For 9 crystals that contain tellurium, minimum direct gaps were calculated with Hartree-Fock using VASP. The results are listed below. Geometries come from an earlier relaxation with r2SCAN. Unlike the other columns, mean atomic mass follows from the formula alone.

| crystal | structure | minimum direct gap (eV) | mean atomic mass (u) |
|---|---|---|---|
| ZnBeTe2 | P3m1 | 8.6 | 82.4 |
| Zn3BeTe4 | P-43m | 8.1 | 89.4 |
| MgZnTe2 | P3m1 | 8.1 | 86.2 |
| ZnCdTe2 | P3m1 | 7.5 | 108.2 |
| ZnCdTeSe | Pmm2 | 7.3 | 96.1 |
| InCuTe2 | I-42d | 6.7 | 108.4 |
| Ge3Te2Se | P-3m1 | 4.1 | 92.0 |
| Sn3Te2Se | P-3m1 | 3.9 | 115.1 |
| Sn3TeSe2 | P2/m | 3.3 | 106.9 |

Crystals with a larger minimum direct gap mostly have a lower mean atomic mass. The tendency does not hold for ZnCdTe2 and Ge3Te2Se. With minimum direct gap values of 7.5 eV and 4.1 eV, the mean atomic mass of ZnCdTe2 is higher: 108.2 u against 92.0 u.

The same deviation appears for InCuTe2 and Sn3TeSe2. With 6.7 eV against 3.3 eV, the minimum direct gap of InCuTe2 is larger. Its mean atomic mass, 108.4 u, is nevertheless higher than that of Sn3TeSe2, 106.9 u. Averaged over the 5 crystals that contain zinc, minimum direct gap is 7.9 eV. Over the other crystals it is 4.5 eV.